## Data on density, formation energy and volume per atom for crystals of two elements

We report the calculated density, formation energy and volume per atom of 9 crystals of two elements. All values come from PBE runs in CP2K 2026.2.

| crystal | structure | density (g/cm³) | formation energy (eV/atom) | volume per atom (Å³) |
|---|---|---|---|---|
| AlNi | CsCl type | 5.89 | -0.65 | 12.1 |
| IrO2 | Pa-3 | 12.57 | -0.71 | 9.9 |
| SrCd | CsCl type | 4.78 | -0.31 | 34.8 |
| CoSi2 | CdI2 type | 5.19 | -0.10 | 12.3 |
| SrTe | rock salt | 4.67 | -1.74 | 38.2 |
| AuIr | WC type | 20.07 | 0.44 | 16.1 |
| W3O8 | Cmmm | 8.90 | -2.11 | 11.5 |
| GeSn | F222 | 6.46 | 0.20 | 24.6 |
| BaAl2 | P4/nmm | 3.55 | -0.26 | 29.8 |

Crystals with a larger volume per atom tend to have a lower density. Compared with AlNi, AuIr has a larger volume per atom, 16.1 Å³ against 12.1 Å³, and nevertheless a higher density, 20.07 g/cm³ against 5.89 g/cm³. A larger volume per atom would lower the density of AuIr, but its atoms weigh 195 u on average, compared with 43 u for AlNi. The heavier atoms make AuIr the denser of the two. With 38.2 Å³, SrTe shows the largest volume per atom. IrO2 shows the smallest, with 9.9 Å³.